Each row is one of 9 crystals that contain tin. The columns give the bulk modulus, mean nearest-neighbour distance and longitudinal speed of sound. These are calculated values, obtained with PET-MAD-S 1.6 in UPET 0.3.1.

```json
[
  {"crystal": "Ge3Sn3N8 (R-3m)", "bulk modulus (GPa)": 202.56, "mean nearest-neighbour distance (Å)": 2.037, "longitudinal speed of sound (km/s)": 7.16},
  {"crystal": "SnO2 (rutile)", "bulk modulus (GPa)": 201.48, "mean nearest-neighbour distance (Å)": 2.059, "longitudinal speed of sound (km/s)": 6.94},
  {"crystal": "Cu3AuSn4 (Pmma)", "bulk modulus (GPa)": 81.92, "mean nearest-neighbour distance (Å)": 2.653, "longitudinal speed of sound (km/s)": 3.63},
  {"crystal": "Ge3Sn5C2 (Cm)", "bulk modulus (GPa)": 65.01, "mean nearest-neighbour distance (Å)": 2.316, "longitudinal speed of sound (km/s)": 4.15},
  {"crystal": "ZnSnSe2 (R-3m)", "bulk modulus (GPa)": 63.15, "mean nearest-neighbour distance (Å)": 2.769, "longitudinal speed of sound (km/s)": 3.87},
  {"crystal": "CdCu2SnSe2S2 (C2)", "bulk modulus (GPa)": 61.92, "mean nearest-neighbour distance (Å)": 2.382, "longitudinal speed of sound (km/s)": 4.14},
  {"crystal": "SiSn (wurtzite)", "bulk modulus (GPa)": 58.88, "mean nearest-neighbour distance (Å)": 2.609, "longitudinal speed of sound (km/s)": 4.71},
  {"crystal": "GeSn2Pb (P-4m2)", "bulk modulus (GPa)": 43.17, "mean nearest-neighbour distance (Å)": 2.753, "longitudinal speed of sound (km/s)": 3.25},
  {"crystal": "Ge5SnTeSe5 (P3m1)", "bulk modulus (GPa)": 29.72, "mean nearest-neighbour distance (Å)": 2.701, "longitudinal speed of sound (km/s)": 3.21}
]
```

The largest mean nearest-neighbour distance belongs to ZnSnSe2 (2.769 Å). The smallest mean nearest-neighbour distance belongs to Ge3Sn3N8 (2.037 Å). Crystals with a higher longitudinal speed of sound mostly have a smaller mean nearest-neighbour distance. There are exceptions. One exception is ZnSnSe2. It has a higher longitudinal speed of sound than Ge5SnTeSe5 (3.87 km/s against 3.21 km/s), but its mean nearest-neighbour distance is larger (2.769 Å against 2.701 Å).